**A table of density, Fermi velocity, volume per atom and density of states at the Fermi level for elemental crystals**

The table below lists the density, Fermi velocity, volume per atom and density of states at the Fermi level of 8 elemental crystals, all calculated with SCAN in VASP 6.6.1.

\begin{tabular}{lrrrrr}
\hline
crystal & structure & density (g/cm³) & mean Fermi velocity (×10⁵ m/s) & volume per atom (Å³) & DOS at the Fermi level (states/eV per atom) \\
\hline
Al & bcc & 2.68 & 16.70 & 16.712 & 0.4 \\
Al & hcp & 2.74 & 15.22 & 16.333 & 0.4 \\
Au & bcc & 19.12 & 14.65 & 17.110 & 0.3 \\
Al & P6/mmm & 2.65 & 13.59 & 16.879 & 0.4 \\
Bi & fcc & 11.23 & 12.63 & 30.911 & 0.7 \\
W & bcc & 19.48 & 8.90 & 15.672 & 0.4 \\
Mo & bcc & 10.21 & 8.53 & 15.599 & 0.5 \\
Fe & bcc & 8.07 & 4.08 & 11.490 & 0.9 \\
\hline
\end{tabular}

Of all the crystals listed, Fe has the highest density of states at the Fermi level (0.9 states/eV per atom) and Au the lowest (0.3 states/eV per atom). On the whole, crystals with a higher density of states at the Fermi level tend to have a lower Fermi velocity, although the trend is not without exceptions. Al (bcc) and Au run against this tendency. Although the density of states at the Fermi level of Al (bcc) is higher, 0.4 states/eV per atom as against 0.3 states/eV per atom, its Fermi velocity (16.70 ×10⁵ m/s) is higher than that of Au (14.65 ×10⁵ m/s).